The table lists the density, volume per atom and band gap of 11 crystals that contain oxygen, calculated at the BLYP level with VASP 6.6.1. Values of the mean atomic mass follow from the formula of each crystal and are not calculation results. The densities given here may be slightly too low, since BLYP usually yields volumes a little larger than measured.

| crystal | density (g/cm³) | mean atomic mass (u) | volume per atom (Å³) | band gap (eV) |
|---|---|---|---|---|
| HfWO4 (Cmmm) | 9.429 | 71 | 12.513 | 0.0 |
| ZrHfO4 (Pmmn) | 7.814 | 56 | 11.819 | 4.2 |
| Zr2HfO6 (I4/mmm) | 7.387 | 51 | 11.412 | 3.3 |
| LiTaO3 (R3c) | 7.026 | 47 | 11.150 | 3.6 |
| SnO2 (rutile) | 6.410 | 50 | 13.014 | 0.4 |
| Al3BiO6 (R3) | 6.039 | 39 | 10.611 | 2.8 |
| BaSrZr2O6 (P4/mmm) | 5.474 | 50 | 15.271 | 3.2 |
| SrCaZr2O6 (P4/mmm) | 4.579 | 41 | 14.727 | 3.3 |
| AlGaO3 (Cc) | 3.533 | 29 | 13.603 | 3.0 |
| HfSiO4 (F-43m) | 3.154 | 45 | 23.742 | 4.8 |
| SiO2 (P3_221) | 2.390 | 20 | 13.912 | 5.6 |

The density generally runs counter to the volume per atom, being lower in crystals whose volume per atom is larger. This tendency is not without exceptions. Although HfWO4 has the larger volume per atom (12.513 Å³ against 10.611 Å³ for Al3BiO6), its density of 9.429 g/cm³ is higher than that of Al3BiO6, 6.039 g/cm³. The atoms of HfWO4 occupy more space than those of Al3BiO6, yet HfWO4 is denser. The explanation lies in the heavier atoms of HfWO4, whose mean atomic mass of 71 u exceeds the 39 u of Al3BiO6. Similarly, ZrHfO4 and LiTaO3 depart from the trend: although the volume per atom of ZrHfO4 is larger (11.819 Å³ compared with 11.150 Å³), its density is higher (7.814 g/cm³ versus 7.026 g/cm³). Density depends on both mean atomic mass and volume per atom. In the case of ZrHfO4 and LiTaO3, the larger volume per atom of ZrHfO4 is more than offset by its mean atomic mass of 56 u, compared with 47 u for LiTaO3, so that ZrHfO4 is the denser of the two. The largest volume per atom in the table, 23.742 Å³, belongs to HfSiO4, and the smallest, 10.611 Å³, to Al3BiO6.